The following table brings together 17 crystals that contain hafnium, with Poisson's ratio, formation energy, density and transverse speed of sound for each, as calculated with PET-OMat-S in the program UPET.

```
crystal              Poisson's ratio  formation energy (eV/atom)  density (g/cm³)  transverse speed of sound (km/s)
Hf2CoPd (Heusler)               0.41                       −0.46           12.708                               1.5
HfNbGa4 (Pmmm)                  0.28                       −0.20            8.793                               2.4
HfZn2 (cubic Laves)             0.25                       −0.22           10.360                               2.5
HfVW2Si4 (Pmm2)                 0.34                       −0.18            9.605                               2.6
HfWSi4 (Amm2)                   0.33                       −0.22            8.636                               2.6
HfCrAs4 (Cm)                    0.29                       −0.34            8.224                               2.7
ZrHf2WN4 (Cmmm)                 0.34                       −1.34           12.570                               2.9
Hf5SiN8 (R-3m)                  0.31                       −1.45            9.781                               3.0
HfZnN2 (I4_1/amd)               0.29                       −0.98            9.731                               3.0
HfNb2WSi4 (Pm)                  0.29                       −0.48            8.775                               3.2
Hf2VN3 (P2_1/m)                 0.27                       −1.53           11.444                               3.4
ZrHfNbN3 (Imm2)                 0.30                       −1.55            9.641                               3.5
Zr2Hf3CN4 (R3m)                 0.25                       −1.68           10.839                               3.7
HfTi2AlN (Cmcm)                 0.22                       −1.02            7.014                               3.7
ZrHf2TiN4 (P2/m)                0.26                       −1.79           10.093                               3.7
ZrHfTi2Si4 (Pm)                 0.24                       −0.81            6.115                               3.9
HfTi2Nb2C2N3 (Imm2)             0.26                       −1.17            8.026                               4.3
```

The transverse speed of sound spans a range from 1.5 km/s for Hf2CoPd up to 4.3 km/s for HfTi2Nb2C2N3. As a rule, crystals with a higher transverse speed of sound here have a lower formation energy, though the pattern is not without exceptions. ZrHfTi2Si4 and Hf5SiN8 go against the tendency: ZrHfTi2Si4 has the higher transverse speed of sound of the two (3.9 km/s against 3.0 km/s), while its formation energy is higher (−0.81 eV/atom against −1.45 eV/atom).